I calculated the density and mean nearest-neighbour distance for 12 crystals of three elements with optB88-vdW, using VASP 6.6.1, and put the results in the table below.

```
crystal,density (g/cm³),mean nearest-neighbour distance (Å)
AlCuO2 (P6_3/mmc),5.007,1.89
TaInO4 (P2/c),8.041,1.98
WMoC (Pca2_1),12.790,2.12
SrZnO2 (P4/mmm),5.465,2.19
ZrTa2C3 (P-3m1),11.472,2.26
NiPtGe2 (Pmc2_1),10.762,2.43
Ta2AsP (Pc),11.508,2.57
TiPdGe (half-Heusler),7.115,2.58
TiPtGe (half-Heusler),9.722,2.60
AlGaRu2 (Heusler),9.063,2.61
NbSbCl (P3m1),6.083,2.69
In3SbAs2 (Imm2),5.389,2.70
```

The largest mean nearest-neighbour distance here belongs to In3SbAs2, at 2.70 Å. The smallest mean nearest-neighbour distance belongs to AlCuO2, at 1.89 Å. As far as this table goes, the density doesn't follow the mean nearest-neighbour distance in any consistent way. Ta2AsP and TiPdGe have nearly the same mean nearest-neighbour distance (2.57 Å and 2.58 Å), but clearly different values of density: 11.508 g/cm³ and 7.115 g/cm³.